### Table of surface energy, band gap and electron affinity for films that contain silver

For 9 films that contain silver we calculated the surface energy, band gap and electron affinity with LDA, using Quantum ESPRESSO, and the results are collected in the following table.

| crystal | crystal structure | film | surface energy (J/m²) | band gap (eV) | electron affinity (eV) |
|---|---|---|---|---|---|
| Cu3AgO2(110) | Cmce | 8.7 Å | 1.1 | 0.26 | 5.543 |
| SrAgAs(11-20) | P6_3/mmc | 4.4 Å | 1.0 | 0.59 | 3.460 |
| Ag2O(111) | Pn-3m | 8.0 Å | 0.7 | 0.63 | 4.776 |
| BeGaAgS3(100) | P-1 | 14.6 Å | 1.0 | 0.88 | 5.554 |
| Ag2Se(100) | Cmcm | 6.8 Å | 0.5 | 0.99 | 4.420 |
| AgTcO4(001) | I4_1/a | 8.3 Å | 0.4 | 1.01 | 6.099 |
| GaAgO2(11-20) | P3m1 | 4.6 Å | 0.5 | 1.08 | 5.264 |
| YAgSe2(11-20) | P3m1 | 4.1 Å | 0.6 | 1.68 | 3.918 |
| LiAgS(100) | Cmcm | 6.8 Å | 0.5 | 1.96 | 3.222 |

The band gap and the surface energy mostly move in opposite directions here. The tendency does not hold everywhere. Compare YAgSe2(11-20) and Ag2Se(100): the band gap is 1.68 eV for YAgSe2(11-20) and 0.99 eV for Ag2Se(100), while the surface energy is 0.6 J/m² for YAgSe2(11-20) and 0.5 J/m² for Ag2Se(100), so the surface energy of YAgSe2(11-20) is higher.

We find a further case in LiAgS(100) and AgTcO4(001). With 1.96 eV, the band gap of LiAgS(100) is larger than the 1.01 eV of AgTcO4(001), yet the surface energy of LiAgS(100), 0.5 J/m², is higher than that of AgTcO4(001), 0.4 J/m². The 4 crystals that contain oxygen have a mean band gap of 0.74 eV, the others one of 1.22 eV.